For 14 selenium-doped crystals that contain phosphorus, we calculated the change in volume per atom and distance to the site's neighbours with LDA in VASP, and the results are gathered in the table below.

| crystal | crystal structure | defect | change in volume (%) | mean distance to neighbours (Å) |
|---|---|---|---|---|
| MgHfP2 | R-3m | Se-doped, cell of 28 atoms | 0.6 | 2.73 |
| Ga2AsP | Pm | Se-doped, cell of 24 atoms | 1.3 | 2.52 |
| Al5AsP4 | R3m | Se-doped, cell of 40 atoms | −0.3 | 2.50 |
| Al3SbAsP | P3m1 | Se-doped, cell of 24 atoms | 1.0 | 2.58 |
| Al2AsP | R3m | Se-doped, +1.5% biaxial strain in the (0001) plane, cell of 28 atoms | −0.6 | 2.53 |
| Al4AsP3 | Pm | Se-doped, cell of 32 atoms | 0.8 | 2.52 |
| AlB3As2P2 | R3m | Se-doped, cell of 32 atoms | 0.3 | 2.16 |
| ZnCdPF | P-6m2 | Se-doped, cell of 32 atoms | 1.5 | 2.53 |
| AlGa4As3P2 | R3m | Se-doped, cell of 30 atoms | 1.1 | 2.52 |
| In4Sb2AsP | I-4 | Se-doped, cell of 32 atoms | −0.4 | 2.76 |
| In2AsP | P3m1 | Se-doped, cell of 36 atoms | 1.0 | 2.70 |
| Ga3As2P | P3m1 | Se-doped, cell of 36 atoms | 1.4 | 2.51 |
| Al5BP2N4 | P3m1 | Se-doped, cell of 48 atoms | 0.9 | 2.12 |
| AlInAsP | R3m | Se-doped, cell of 28 atoms | 0.5 | 2.60 |

The change in volume per atom ranges from −0.6 % for Se-doped Al2AsP up to 1.5 % for Se-doped ZnCdPF. In this table, the change in volume per atom and the distance to the site's neighbours show no clear relation to each other. The 3 crystals that contain gallium have a mean change in volume per atom of 1.3 %, while the others have a mean of 0.5 %.